## Crystals that contain tin and their transverse speed of sound and Young's modulus

For this table we took 12 crystals that contain tin and ran SevenNet-l3i5 calculations in SevenNet 0.13.0 to get their transverse speed of sound and Young's modulus.

```
crystal,transverse speed of sound (km/s),Young's modulus (GPa)
HfSnPb4Sb2O13 (Cm),2.81,169.78
In2SiSnO7 (Cm),2.85,114.63
NiPdSn2 (Pmc2_1),1.37,48.04
SnO2 (Fd-3m),2.96,119.44
Ta2Nb4HgSn (Pm),1.83,108.40
ZnCdSn2O4 (P4/mmm),2.04,80.79
Ag3Pd3Sn2 (Pmm2),1.53,67.61
W3Ge2SnO15 (Cm),3.11,171.42
SiSnPb2O8 (P2),2.62,143.57
Ba2SrSn3O9 (Cmmm),3.64,217.22
Li2Sn2O5 (Ccc2),2.23,50.77
In2CuSn2 (C2/c),1.05,22.85
```

As a tendency rather than a strict rule, the crystals with the higher Young's moduli also had the higher transverse speeds of sound. Take HfSnPb4Sb2O13 and SnO2. HfSnPb4Sb2O13 had a higher Young's modulus (169.78 GPa vs. 119.44 GPa) but a lower transverse speed of sound (2.81 km/s vs. 2.96 km/s), which went against the trend.

Another case like that was Ta2Nb4HgSn versus Li2Sn2O5. The Young's modulus of Ta2Nb4HgSn came out at 108.40 GPa and that of Li2Sn2O5 at 50.77 GPa, so Ta2Nb4HgSn was ahead there, but the transverse speed of sound of Ta2Nb4HgSn was lower at 1.83 km/s, compared with 2.23 km/s for Li2Sn2O5. When we split the table, the 8 crystals that contain oxygen averaged a transverse speed of sound of 2.78 km/s and the rest one of 1.45 km/s.